The 9 copper-doped crystals that contain selenium in the table come with their substitution energy, distance to the site's neighbours and change in volume per atom. These are SevenNet-0 results from SevenNet 0.13.0.

```
crystal	crystal structure	defect	substitution energy (eV)	mean distance to neighbours (Å)	change in volume (%)
SnSe	rock salt	Cu-doped, cell of 32 atoms	0.5	2.8202	-0.185
PdSe	NiAs type	Cu-doped, cell of 36 atoms	0.4	2.6711	-0.468
CrAgSe2	R3m	Cu-doped, cell of 28 atoms	0.1	2.5494	-1.339
ZnCdTeSe	R3m	Cu-doped, cell of 28 atoms	1.0	2.5063	-2.269
ZnHgTeSe	R3m	Cu-doped, cell of 28 atoms	0.1	2.5002	-2.652
Mg2Mn3AlSe8	R-3m	Cu-doped, cell of 28 atoms	2.0	2.4627	-2.635
MgCd2Se3	Cmc2_1	Cu-doped, cell of 24 atoms	2.4	2.4593	-1.536
MgCdSeS	P3m1	Cu-doped, cell of 36 atoms	2.6	2.4316	-1.070
Zn3SeS2	R3	Cu-doped, cell of 24 atoms	1.2	2.3515	-0.739
```

Of all entries, Cu-doped SnSe has the largest distance to the site's neighbours, 2.8202 Å. Cu-doped Zn3SeS2 has the smallest one, 2.3515 Å. Crystals with a higher substitution energy mostly have a smaller distance to the site's neighbours. Cu-doped SnSe and Cu-doped ZnHgTeSe go against this tendency. Cu-doped SnSe has the higher substitution energy (0.5 eV against 0.1 eV), but its distance to the site's neighbours is larger (2.8202 Å against 2.5002 Å). All defects here carry no charge. The energies assume atoms are exchanged with the pure elements.